Crystals that contain tellurium compared by band gap and net spin moment per atom

We calculated the band gap and net spin moment per atom for 10 crystals that contain tellurium with PBE in CP2K 2026.2, and the results are listed below. Unlike the other columns, the mean atomic mass is not calculated from the crystal structure but from the formula alone.

| crystal | structure | band gap (eV) | mean atomic mass (u) | net moment per atom (μB) |
|---|---|---|---|---|
| Ni3TeO6 | R3 | 0.318 | 40.0 | 0.200 |
| Mn2TeS | R-3m | 0.000 | 67.4 | 2.316 |
| Sr2NiTeO6 | I4/m | 0.590 | 45.8 | 0.200 |
| Mn2ZnTe4 | spinel | 0.000 | 98.0 | 1.130 |
| CaOsTeO2 | P4/mmm | 0.000 | 78.0 | 0.000 |
| MnCdTe2 | I-42d | 1.595 | 105.6 | 0.000 |
| MnCdTe2 | P-4m2 | 1.391 | 105.6 | 0.000 |
| Al3Fe3Te4O4 | R3m | 0.000 | 58.8 | 0.708 |
| Mn2TeO | P3m1 | 0.000 | 63.4 | 2.194 |
| CdCoTe2 | P-4m2 | 0.394 | 106.6 | 0.000 |

If you take only the 3 crystals that contain cadmium, their band gap averages 1.127 eV, compared with 0.130 eV for the rest. Crystals with a larger net spin moment per atom mostly have a smaller band gap. Here is one case that does not fit: the net spin moment per atom is 0.200 μB for Ni3TeO6 and 0.000 μB for CaOsTeO2, while the band gap is 0.318 eV for Ni3TeO6 and 0.000 eV for CaOsTeO2, so Ni3TeO6 has the larger band gap of the two.